## Calculated density of states near the Fermi level and substitution energy of point defects in crystals that contain bismuth

The table lists the density of states near the Fermi level and substitution energy of 7 point defects in crystals that contain bismuth, calculated with PBEsol in the unnamed plane-wave code.

```
crystal,crystal structure,defect,DOS within 0.4 eV of the Fermi level (states/eV per atom),substitution energy (eV)
Sc2BiP,P6_3/mmc,"As-doped, cell of 32 atoms",0.5,-0.80
Ag4SnBi,F-43m,"In-doped, cell of 24 atoms",0.3,-0.10
Th2Sn3Bi3,R-3m,"Pb-doped, cell of 32 atoms",0.6,0.26
Th5Bi3,P6_3/mcm,"Sr-doped, cell of 32 atoms",1.2,0.15
La6Bi3SbAs2,C2/m,"Te-doped, cell of 36 atoms",0.2,-1.60
Cu3BiSe4,I-42m,"Zr-doped, cell of 32 atoms",0.6,-2.31
BaBiO3,R-3,"Pb-doped, cell of 30 atoms",0.1,0.59
```

No trend links the density of states near the Fermi level to the substitution energy among the listed crystals. Pb-doped BaBiO3 sits at the bottom in density of states near the Fermi level with 0.1 states/eV per atom. Sr-doped Th5Bi3 sits at the top with 1.2 states/eV per atom.

The defects considered are neutral, and atoms are exchanged with the pure elements.